Below are 11 point defects in crystals that contain yttrium with their distance to the site's neighbours and change in volume per atom. Each value was computed in UPET at the PET-OMat-S level.

| crystal | crystal structure | defect | mean distance to neighbours (Å) | change in volume (%) |
|---|---|---|---|---|
| Ce2YO3 | P-3m1 | Lu-doped, cell of 24 atoms | 2.28 | −0.5 |
| LuYSi2O7 | C2 | 14.3% N | 1.71 | 1.3 |
| RbYO2 | R-3m | Hf-doped, cell of 28 atoms | 2.15 | −1.8 |
| YPtSb | half-Heusler | Co-doped, cell of 48 atoms | 2.76 | −0.8 |
| Y2Sc3N5 | Immm | 10% C | 2.36 | 1.2 |
| YNi4B | P6/mmm | 16.7% C | 1.98 | −0.3 |
| NaLiY2S4 | C2/m | 12.5% Hf | 2.58 | −1.5 |
| YPb3 | Cu3Au type | 12.5% Ca | 3.48 | 0.5 |
| Y2ScInO6 | R3 | 12.5% Zn | 2.27 | −1.3 |
| YScN2 | P3m1 | Ca-doped, cell of 36 atoms | 2.45 | 1.6 |
| YRu3B2 | P6/mmm | 16.7% Lu | 3.13 | −0.3 |

The change in volume per atom and the distance to the site's neighbours show no clear relation in this table. The change in volume per atom is largest for Ca-doped YScN2 and smallest for Hf-doped RbYO2. The two values are 1.6 % and −1.8 %.